Table of minimum direct gaps for crystals with the rock-salt structure

We calculated the minimum direct gaps of 13 crystals with the rock-salt structure with WC as implemented in FLEUR, and the values are collected in the table. The geometries used here were taken from earlier relaxations with PBEsol. Unlike the other columns, the mean atomic mass was derived from the chemical formula rather than from the calculations.

| crystal | minimum direct gap (eV) | mean atomic mass (u) |
|---|---|---|
| PbSe | 0.2 | 143 |
| BaSe | 2.0 | 108 |
| SrTe | 2.3 | 108 |
| GeTe | 0.2 | 100 |
| BaS | 2.1 | 85 |
| CsCl | 5.1 | 84 |
| SrSe | 2.6 | 83 |
| RbCl | 5.0 | 60 |
| SrS | 2.8 | 60 |
| KBr | 4.4 | 60 |
| NaCl | 5.0 | 29 |
| CaO | 3.9 | 28 |
| MgO | 4.6 | 20 |

Replacing one element by the next one down its group lowered the minimum direct gap at every step: SrS 2.8 eV, SrSe 2.6 eV, SrTe 2.3 eV. When the crystals were compared pairwise, the one with the larger minimum direct gap usually had the lower mean atomic mass. For CsCl and CaO, the relation was reversed: CsCl had the larger minimum direct gap (5.1 eV, compared with 3.9 eV), yet its mean atomic mass (84 u) was higher than that of CaO (28 u). With 5.1 eV and 5.0 eV, CsCl and NaCl hardly differed in minimum direct gap. Their mean atomic mass, however, was 84 u and 29 u.